**Computed density and mean nearest-neighbour distance of crystals of space group Pmm2**

The table below lists 21 crystals of space group Pmm2 with their density and mean nearest-neighbour distance, all calculated with LDA in SIESTA.

```json
[
  {"crystal": "Ti3V2MoN6", "density (g/cm³)": 6.5, "mean nearest-neighbour distance (Å)": 2.0532},
  {"crystal": "TaSn2BiO6", "density (g/cm³)": 7.6, "mean nearest-neighbour distance (Å)": 2.0566},
  {"crystal": "In4AsN3", "density (g/cm³)": 6.7, "mean nearest-neighbour distance (Å)": 2.2226},
  {"crystal": "V2WMoS8", "density (g/cm³)": 5.4, "mean nearest-neighbour distance (Å)": 2.3415},
  {"crystal": "Al3Ga3As5N", "density (g/cm³)": 4.6, "mean nearest-neighbour distance (Å)": 2.3442},
  {"crystal": "ZrTi2NiSi4", "density (g/cm³)": 5.2, "mean nearest-neighbour distance (Å)": 2.4668},
  {"crystal": "NiRu", "density (g/cm³)": 11.4, "mean nearest-neighbour distance (Å)": 2.4741},
  {"crystal": "AlGaBiP", "density (g/cm³)": 5.5, "mean nearest-neighbour distance (Å)": 2.4827},
  {"crystal": "ZrTi2TaSi8", "density (g/cm³)": 5.7, "mean nearest-neighbour distance (Å)": 2.4992},
  {"crystal": "ZrTi2NbSi8", "density (g/cm³)": 4.8, "mean nearest-neighbour distance (Å)": 2.5000},
  {"crystal": "AlIn3As4", "density (g/cm³)": 5.3, "mean nearest-neighbour distance (Å)": 2.5301},
  {"crystal": "NbW3Se8", "density (g/cm³)": 8.9, "mean nearest-neighbour distance (Å)": 2.5349},
  {"crystal": "TaWMo2Se8", "density (g/cm³)": 8.3, "mean nearest-neighbour distance (Å)": 2.5372},
  {"crystal": "CdHgSeS", "density (g/cm³)": 6.7, "mean nearest-neighbour distance (Å)": 2.5485},
  {"crystal": "BeCd2HgTe4", "density (g/cm³)": 6.5, "mean nearest-neighbour distance (Å)": 2.6104},
  {"crystal": "RhRu3", "density (g/cm³)": 12.8, "mean nearest-neighbour distance (Å)": 2.6211},
  {"crystal": "Li2HfPbSe4", "density (g/cm³)": 6.7, "mean nearest-neighbour distance (Å)": 2.6906},
  {"crystal": "CaMgAsI", "density (g/cm³)": 3.2, "mean nearest-neighbour distance (Å)": 2.6986},
  {"crystal": "Mg2ScTa", "density (g/cm³)": 5.9, "mean nearest-neighbour distance (Å)": 2.8526},
  {"crystal": "CsRb5Au2Ge8", "density (g/cm³)": 5.2, "mean nearest-neighbour distance (Å)": 2.8623},
  {"crystal": "HfTiCuBi3", "density (g/cm³)": 11.8, "mean nearest-neighbour distance (Å)": 2.8686}
]
```

The highest density in the table belongs to RhRu3 (12.8 g/cm³), and the lowest to CaMgAsI (3.2 g/cm³). The density and the mean nearest-neighbour distance appear unrelated in this table, at least in any clear way.